## Computed band gap and net spin moment per atom of selected crystals that contain cadmium

For 8 crystals that contain cadmium, the band gap and net spin moment per atom were computed with r2SCAN, using GPAW. The results are given in the table. Before these calculations, the structures were relaxed with a different method, PBEsol. The mean atomic mass in the table is not a result of the calculations. It follows directly from the formula.

<table>
<tr><th>crystal</th><th>mean atomic mass (u)</th><th>band gap (eV)</th><th>net moment per atom (μB)</th></tr>
<tr><td>MnCdS2 (P3m1)</td><td>57.9</td><td>1.02</td><td>1.250</td></tr>
<tr><td>MnCdS2 (R3m)</td><td>57.9</td><td>0.93</td><td>1.250</td></tr>
<tr><td>MnCdSe2 (P3m1)</td><td>81.3</td><td>0.74</td><td>1.250</td></tr>
<tr><td>MnCdTe2 (P3m1)</td><td>105.6</td><td>0.97</td><td>1.250</td></tr>
<tr><td>Mn2AlInCd2Cu2 (P4mm)</td><td>75.4</td><td>0.00</td><td>0.851</td></tr>
<tr><td>MnZnCdSe3 (Imm2)</td><td>78.3</td><td>0.87</td><td>0.833</td></tr>
<tr><td>CdMoF6 (R-3)</td><td>40.3</td><td>0.57</td><td>0.250</td></tr>
<tr><td>CdCu2SnO4 (P-3m1)</td><td>52.8</td><td>0.00</td><td>0.000</td></tr>
</table>

The net spin moment per atom and the band gap tend to go together in this table: a larger net spin moment per atom usually comes with a larger band gap. Compare Mn2AlInCd2Cu2 with CdMoF6. Although Mn2AlInCd2Cu2 has the larger net spin moment per atom (0.851 μB versus 0.250 μB), its band gap of 0.00 eV is smaller than the 0.57 eV of CdMoF6.